Comparing lattice parameter c and volume per atom among crystals of space group I4mm that contain carbon

For 7 crystals of space group I4mm that contain carbon, we collect here the lattice parameter c and volume per atom as calculated with PBE using CP2K.

```
crystal        c (Å)  volume per atom (Å³)
TiTaVC3      12.9720                 10.19
Ti2NbCN2     13.0877                 10.23
TiTaNbC3     13.2659                 10.85
NbMo2CN2     14.2859                 10.92
HfTaNbC3     13.5740                 11.60
Zr2NbCN2     13.7269                 11.93
CsRbTi4P2C2  14.6432                 24.48
```

The largest lattice parameter c in the table belongs to CsRbTi4P2C2 (14.6432 Å), and the smallest to TiTaVC3 (12.9720 Å). Broadly, crystals with a larger volume per atom also tend to have a larger lattice parameter c. Not every crystal follows this pattern. Compare HfTaNbC3 and NbMo2CN2, whose volume per atom values are 11.60 Å³ and 10.92 Å³, respectively. Although the volume per atom of HfTaNbC3 is larger, its lattice parameter c (13.5740 Å) is smaller than that of NbMo2CN2 (14.2859 Å). Taken as a group, the 3 crystals that contain tantalum show a mean lattice parameter c of 13.2706 Å. For the remaining crystals the mean is 13.9359 Å.